Calculated values of volume per atom, density of states near the Fermi level and density follow for 10 crystals of three elements. Method: vdW-DF-C09. Program: SIESTA.

```
crystal    structure  volume per atom (Å³)  DOS within 0.2 eV of the Fermi level (states/eV per atom)  density (g/cm³)
CaAl2Si2       P-3m1                 20.83                                                      0.138              2.4
Ba3Al2Pb2       Immm                 35.49                                                      0.351              5.9
NiSb2Te4        R-3m                 27.46                                                      0.691              7.0
TiWO4           Cmmm                 10.79                                                      0.587              7.6
SrReO3        P6_3mc                 13.91                                                      0.437              7.7
NiPdTe4         P2/m                 23.53                                                      0.493              7.9
Mn3Fe3Sn2      P-6m2                 13.30                                                      0.789              8.9
NiCu4Ag2        I4mm                 12.73                                                      0.339              9.9
InCuPb2       P4/mmm                 24.35                                                      0.404             10.1
HfAg5Sn2        Pmm2                 18.94                                                      0.430             10.5
```

No clear pattern links the volume per atom to the density of states near the Fermi level among these crystals. The lowest density of states near the Fermi level is that of CaAl2Si2, 0.138 states/eV per atom. The highest is that of Mn3Fe3Sn2, 0.789 states/eV per atom.